## Crystals that contain silicon and their minimum direct gaps

The table below holds 12 crystals that contain silicon. Its columns give the minimum direct gaps. The values come from calculations with HSE06 in VASP. Before these calculations, all structures had been relaxed with r2SCAN. Unlike the other columns, the mean atomic mass is not computed. It is taken from the formula.

```
crystal	minimum direct gap (eV)	mean atomic mass (u)
Ba2Si (antifluorite)	0.39	100.92
BSi2As (I-42d)	0.66	35.48
Si5Ge6Sn (Cm)	0.88	57.91
Si5Sn (P3m1)	1.04	43.19
Si7Ge9 (P3m1)	1.15	53.14
Si7Ge (I-42m)	1.26	33.65
MgAu2SiSe3S (Cm)	1.47	89.41
SiPbO3 (Amm2)	2.29	56.66
SiGe5N8 (Pm)	4.13	35.95
ZrHfTiSiO8 (P2)	4.27	39.47
HfSiO4 (P-42_1m)	4.87	45.10
HfSiO4 (P-6m2)	6.32	45.10
```

HfSiO4 (P-6m2) has the largest minimum direct gap here, 6.32 eV. Ba2Si has the smallest, 0.39 eV. The mean atomic mass and the minimum direct gap show no clear relation in this table. Among the crystals that contain hafnium, 3 in all, the mean minimum direct gap is 5.15 eV. Among the remaining ones it is 1.47 eV.